With PBE0@PBE in GPAW 26.7.0, we calculate the minimum direct gaps of 7 crystals of space group P4_2/mnm and list them below. All structures here are relaxed beforehand with PBE. Unlike the other columns, the mean atomic mass is not a calculated result but follows from the formula.

| crystal | minimum direct gap (eV) | mean atomic mass (u) |
|---|---|---|
| HfO2 | 6.50 | 70.16 |
| Ta2ZnO6 | 5.41 | 58.14 |
| CaTa2O6 | 5.07 | 55.33 |
| ZrO2 | 6.29 | 41.07 |
| ZnO | 3.23 | 40.69 |
| MgSb2O6 | 3.48 | 40.42 |
| SiO2 | 7.91 | 20.03 |

We see no clear link between the minimum direct gap and the mean atomic mass here. The minimum direct gap ranges from 3.23 eV for ZnO to 7.91 eV for SiO2.